Longitudinal speed of sound, density and mean nearest-neighbour distance calculated for crystals that contain gallium

For 14 crystals that contain gallium, we calculated the longitudinal speed of sound, density and mean nearest-neighbour distance with PET-MAD-S 1.6+D3(BJ), using UPET. The results are collected in the table below.

```
crystal               longitudinal speed of sound (km/s)  density (g/cm³)  mean nearest-neighbour distance (Å)
Al4GaAsP4 (R3m)                                     6.84            3.030                               2.3643
Al3Ga3Sb3AsP2 (P31m)                                5.02            4.465                               2.4512
YSc4Al4GaN10 (C2)                                   9.37            4.806                               2.0805
Sc5GaN6 (C2/m)                                      9.24            4.821                               2.1932
Ga2HgS4 (Ama2)                                      3.80            4.938                               2.3049
AlGaInAs3 (P3m1)                                    4.70            4.969                               2.4714
AlGa3Sb3As (R3m)                                    4.38            5.219                               2.5656
AlGaIn2Sb4 (Cm)                                     3.83            5.371                               2.6895
AlGaAg2Se4 (I-4)                                    3.84            5.373                               2.4537
Ga6In6Sb9AsP2 (P1)                                  3.97            5.544                               2.5580
GaInSb2 (P3m1)                                      3.74            5.654                               2.6902
YScGaN3 (Pmmm)                                      7.50            5.743                               2.2141
GaInAsN (P3m1)                                      4.92            6.083                               2.1900
YGa4InN6 (Cm)                                       6.63            6.133                               1.9817
```

Crystals with a larger mean nearest-neighbour distance tend to have a lower longitudinal speed of sound, although the trend is not strict. An example that departs from the trend is AlGaInAs3. Its mean nearest-neighbour distance of 2.4714 Å lies above the 2.3049 Å of Ga2HgS4, yet its longitudinal speed of sound is higher: 4.70 km/s against 3.80 km/s. The mean nearest-neighbour distance hardly distinguishes Sc5GaN6 from GaInAsN, with 2.1932 Å and 2.1900 Å. Their longitudinal speeds of sound, however, are 9.24 km/s and 4.92 km/s. The longitudinal speed of sound ranges from 3.74 km/s for GaInSb2 to 9.37 km/s for YSc4Al4GaN10.